Sheets that contain selenium and their computed electron affinity and mean nearest-neighbour distance

Using VASP with PBEsol, the electron affinity and mean nearest-neighbour distance were calculated for 8 sheets that contain selenium, and the table below presents them side by side.

```
crystal     electron affinity (eV)  mean nearest-neighbour distance (Å)
GeSnSb4Se8                    4.90                               2.7664
Bi3SbTeSe5                    5.01                               2.8623
ZrHf4Se10                     5.09                               2.6546
Zr3PtSe8                      5.12                               2.5949
Sn3Se4S2                      5.22                               2.6368
Zr4TeSe3S4                    5.22                               2.6007
Zr3SeS5                       5.29                               2.5560
HfSn3Se2S6                    5.85                               2.5771
```

On the whole, the electron affinity and the mean nearest-neighbour distance move in opposite directions: where the electron affinity is larger, the mean nearest-neighbour distance is mostly smaller, with some exceptions. Sn3Se4S2 and Zr3PtSe8 run against this tendency. Sn3Se4S2 has the larger electron affinity (5.22 eV against 5.12 eV), while its mean nearest-neighbour distance of 2.6368 Å is larger than the 2.5949 Å of Zr3PtSe8. The two ends of the table in mean nearest-neighbour distance are Bi3SbTeSe5, with 2.8623 Å, and Zr3SeS5, with 2.5560 Å, the former having the largest mean nearest-neighbour distance and the latter the smallest mean nearest-neighbour distance.